### Effective electron mass and density of crystals that contain gallium

Calculated effective electron mass and density for 7 crystals that contain gallium (PBEsol, GPAW 26.7.0).

| crystal | structure | electron mass (mₑ) | density (g/cm³) |
|---|---|---|---|
| ScAl2GaO6 | P-3m1 | 0.428 | 4.4 |
| Na2AlGaTe4 | Pc | 0.222 | 4.1 |
| AlGa5As2P4 | P3m1 | 0.218 | 4.2 |
| GaInCdS4 | Ama2 | 0.196 | 4.2 |
| Ga2CdS4 | spinel | 0.112 | 4.5 |
| GaAgSeS | Cc | 0.089 | 5.3 |
| AlGa2As3 | P-4m2 | 0.054 | 4.7 |

Of all entries, GaAgSeS shows the highest density (5.3 g/cm³) and Na2AlGaTe4 the lowest (4.1 g/cm³). Most crystals with a larger effective electron mass have a lower density, but the trend is not strict. The trend fails for ScAl2GaO6 and AlGa5As2P4. Although the effective electron mass of ScAl2GaO6 is larger (0.428 mₑ, against 0.218 mₑ), its density is higher, at 4.4 g/cm³ against 4.2 g/cm³.